Here we turn to 10 crystals that contain hafnium. Their effective electron mass and Young's modulus, as listed in the table, come from calculations with PBE performed in VASP.

```
crystal             electron mass (mₑ)  Young's modulus (GPa)
Sr2HfTiO6 (P4mm)                  0.70                    209
HfSiGeSnO8 (P2)                   0.32                    248
Sr2ZrHfO6 (P4/mmm)                0.52                    237
HfSnO4 (Cmmm)                     0.33                    243
HfAl2CdO6 (P-3m1)                 0.33                    171
HfSi4PbN8 (P1)                    0.42                    222
HfSiO4 (Cmmm)                     0.51                    334
HfSnTe2Se2 (C2)                   0.59                     12
Ba2Hf2S3O3 (Fmmm)                 0.31                    161
SrCaHf2O6 (Cmmm)                  0.53                    244
```

Of the crystals listed, Sr2HfTiO6 has the largest effective electron mass, at 0.70 mₑ, and Ba2Hf2S3O3 the smallest, at 0.31 mₑ. Across these crystals, Young's modulus and effective electron mass appear to vary independently of one another.